## Density, mean nearest-neighbour distance and formation energy across a set of crystals that contain cadmium

Using MACE at the MACE-MPA-0 level, we computed the density, mean nearest-neighbour distance and formation energy of 11 crystals that contain cadmium. The table collects these results. The mean atomic mass in the table is not a result of the calculations. It follows from the formula alone.

```
crystal             density (g/cm³)  mean atomic mass (u)  mean nearest-neighbour distance (Å)  formation energy (eV/atom)
Cd3Te2S (I4/mmm)                6.4                   104                                2.804                      -0.344
MgCdHg4O6 (P3m1)                8.3                    86                                2.182                      -0.828
TiCd (R-3m)                     7.0                    80                                2.952                       0.122
MgZn2Cd2Se5 (C2/m)              6.0                    77                                2.693                      -0.591
TiCdNi (P-62m)                  7.7                    73                                2.661                      -0.093
CdSn5O6 (Cm)                    5.9                    67                                2.219                      -1.355
ZnCd5O6 (Amm2)                  6.5                    60                                2.194                      -1.179
Li2InCd (F-43m)                 5.2                    60                                2.923                      -0.301
CdCu2SnO4 (P4mm)                5.7                    53                                2.040                      -0.793
Zn3Cd2O5 (Cm)                   5.9                    50                                2.042                      -1.381
MgZn4Cd3O8 (Pm)                 5.6                    47                                2.044                      -1.529
```

- No crystal in the table exceeds TiCd in mean nearest-neighbour distance (2.952 Å), and none falls below CdCu2SnO4 (2.040 Å).
- Crystals with a higher formation energy mostly have a larger mean nearest-neighbour distance as well, although this is a tendency rather than a strict rule.
- A counterexample is found in CdCu2SnO4 and CdSn5O6: -0.793 eV/atom against -1.355 eV/atom in formation energy, so CdCu2SnO4 has the higher formation energy, but 2.040 Å against 2.219 Å in mean nearest-neighbour distance, so its mean nearest-neighbour distance is smaller.